The table lists elastic constant C33, transverse speed of sound, minimum optical phonon frequency and elastic constant C12 for 9 crystals of three elements. We compute every value with PBEsol, running VASP.

| crystal | C33 (GPa) | transverse speed of sound (km/s) | min. optical phonon at Γ (cm⁻¹) | C12 (GPa) |
|---|---|---|---|---|
| LaZrN2 (R-3m) | 377.20 | 4.05 | 124 | 88 |
| BaBe2P2 (I4/mmm) | 120.78 | 3.52 | 110 | 18 |
| YAlGe (I4_1md) | 167.50 | 3.15 | 55 | 59 |
| CoIrSi4 (P4/mmm) | 264.87 | 2.81 | 136 | 119 |
| SrCd2P2 (P-3m1) | 96.73 | 2.65 | 72 | 38 |
| HfSiTe (P4/nmm) | 35.38 | 2.26 | 69 | 52 |
| CsBiSe2 (R-3m) | 63.57 | 1.75 | 45 | 17 |
| YZnPt (I4mm) | 143.88 | 1.69 | 98 | 94 |
| SrCd2Bi2 (P-3m1) | 55.56 | 1.26 | 32 | 29 |

If we compare any two crystals, the one with the higher elastic constant C33 most often has the higher minimum optical phonon frequency as well. One exception shows up with YAlGe and BaBe2P2: YAlGe has the higher elastic constant C33 (167.50 GPa against 120.78 GPa), and still its minimum optical phonon frequency is lower, 55 cm⁻¹ against 110 cm⁻¹. We also see it for CsBiSe2 compared with HfSiTe: CsBiSe2 has the higher elastic constant C33, 63.57 GPa to 35.38 GPa, while its minimum optical phonon frequency of 45 cm⁻¹ is lower than the 69 cm⁻¹ we get for HfSiTe. CoIrSi4 has the highest minimum optical phonon frequency in the table, 136 cm⁻¹, and SrCd2Bi2 has the lowest, 32 cm⁻¹.